I calculated band gap, effective hole mass and mean nearest-neighbour distance for 15 crystals of space group P-43m with LDA, using VASP 6.6.1. The results are collected in the table below.

\begin{tabular}{lrrr}
\hline
crystal & band gap (eV) & hole mass (mₑ) & mean nearest-neighbour distance (Å) \\
\hline
Na2Cd3Te4 & 0.896 & 0.2 & 2.859 \\
Al3InAs4 & 1.359 & 0.2 & 2.469 \\
Na2Mg3Te4 & 2.102 & 0.5 & 2.845 \\
Hf3SnO8 & 4.025 & 1.6 & 2.041 \\
InB3N4 & 3.412 & 1.1 & 1.694 \\
AlGa3P4 & 1.427 & 0.2 & 2.342 \\
AlB3P4 & 0.812 & 0.3 & 2.040 \\
Na5Li3Te4 & 2.390 & 0.6 & 2.955 \\
Mg3Zn3P4 & 0.726 & 0.3 & 2.462 \\
Na2Zn3Te4 & 0.961 & 0.2 & 2.732 \\
Si3SnC4 & 1.735 & 0.6 & 1.929 \\
NaLiZn3Te4 & 1.034 & 0.2 & 2.651 \\
Li2Zn3Te4 & 1.422 & 0.2 & 2.628 \\
GaAl3As4 & 1.062 & 0.2 & 2.440 \\
SiSn3C4 & 1.698 & 0.5 & 2.007 \\
\hline
\end{tabular}

As a rule, the effective hole mass is larger where the band gap is larger, though not in every case. This does not hold for Al3InAs4 and AlB3P4. Although Al3InAs4 has the larger band gap (1.359 eV against 0.812 eV), its effective hole mass of 0.2 mₑ is smaller than that of AlB3P4, 0.3 mₑ. For the 3 crystals that contain tin, the band gap averages 2.486 eV. For all other crystals in the table it averages 1.467 eV. The largest band gap in the table belongs to Hf3SnO8 (4.025 eV), the smallest to Mg3Zn3P4 (0.726 eV).